This table gives ionisation energy, electron affinity and minimum direct gap for 6 films with (110) faces that contain sulfur. None of these values are measured. They come from LDA calculations carried out in VASP. Structural relaxation was done beforehand with r2SCAN.

```
crystal,crystal structure,film,ionisation energy (eV),electron affinity (eV),minimum direct gap (eV)
HfSnS4(110),Imma,10.3 Å,6.4,5.4,1.07
ZnS(110),zinc blende,11.6 Å,6.2,4.0,2.21
SnSeS(110),Imma,10.6 Å,6.0,5.5,0.49
Ba2MgSO6(110),Fm-3m,11.0 Å,5.3,4.1,1.16
ZnCu2GeSe2S2(110),Pmn2_1,10.0 Å,5.2,4.2,0.95
ReMoTe2S2(110),Imm2,10.0 Å,4.8,4.7,0.32
```

The minimum direct gap is largest for ZnS(110) (2.21 eV) and smallest for ReMoTe2S2(110) (0.32 eV). The electron affinity and the minimum direct gap tend to move in opposite directions here: a larger electron affinity usually comes with a smaller minimum direct gap. HfSnS4(110) and ZnCu2GeSe2S2(110) go against this trend. HfSnS4(110) has the larger electron affinity of the two (5.4 eV against 4.2 eV), yet its minimum direct gap (1.07 eV) is larger than that of ZnCu2GeSe2S2(110) (0.95 eV).